# Crystals that contain fluorine: energy of the first bright exciton and refractive index at 589 nm with excitons

Below are calculated energy of the first bright exciton and refractive index at 589 nm with excitons for 12 crystals that contain fluorine. Method: HSE06+BSE, program: VASP 6.6.1. These runs start from structures that r2SCAN had already relaxed.

| crystal | first bright exciton (eV) | refractive index at 589 nm, with excitons |
|---|---|---|
| KZnF3 (cubic perovskite) | 7.0 | 1.51 |
| RbZnF3 (cubic perovskite) | 6.8 | 1.55 |
| HfZnF6 (R-3) | 7.3 | 1.55 |
| ZrZnF6 (R-3) | 6.5 | 1.57 |
| Ca4ClF7 (Pm) | 6.4 | 1.60 |
| BaF2 (P-62m) | 7.3 | 1.66 |
| Ca3PbF8 (Pm-3m) | 5.6 | 1.68 |
| TiZnF6 (R-3) | 4.7 | 1.70 |
| Ca4Cl5F3 (Pm) | 5.7 | 1.81 |
| CaPbF4 (P4/mmm) | 4.9 | 1.82 |
| CaPb3F8 (Pm-3m) | 4.8 | 1.95 |
| ZnTlF3 (cubic perovskite) | 4.6 | 1.98 |

Of all the crystals here, KZnF3 has the lowest refractive index at 589 nm with excitons, 1.51, and ZnTlF3 the highest, 1.98. As a rule, though with exceptions, the refractive index at 589 nm with excitons is lower where the energy of the first bright exciton is higher. This does not hold for BaF2 and RbZnF3, though: the energy of the first bright exciton of BaF2 is higher (7.3 eV compared with 6.8 eV), yet its refractive index at 589 nm with excitons is higher than that of RbZnF3 (1.66 compared with 1.55).